Crystals of space group C2 that contain lead, computed volume per atom and density

For 6 crystals of space group C2 that contain lead, volume per atom and density were computed. The method was SevenNet-l3i5, and the program was SevenNet. The table shows the results.

| crystal | volume per atom (Å³) | density (g/cm³) |
|---|---|---|
| SiGe2PbO8 | 16.466 | 4.3 |
| Si5Ge6Pb | 23.342 | 4.6 |
| HfAg4SnPb2Se8 | 31.296 | 5.9 |
| Sr3Cu2PbO6 | 15.045 | 6.4 |
| Pb6Te3Se2S | 32.160 | 7.8 |
| CrSiPb | 18.801 | 8.5 |

The density is highest for CrSiPb (8.5 g/cm³) and lowest for SiGe2PbO8 (4.3 g/cm³). Here the volume per atom says little about the density. No clear trend is seen. Density is the mean atomic mass divided by the volume per atom. With mass in u and volume in Å³, multiply by 1.6605 to get g/cm³. Limitation: the calculations do not establish that each crystal can be made. Some are purely hypothetical.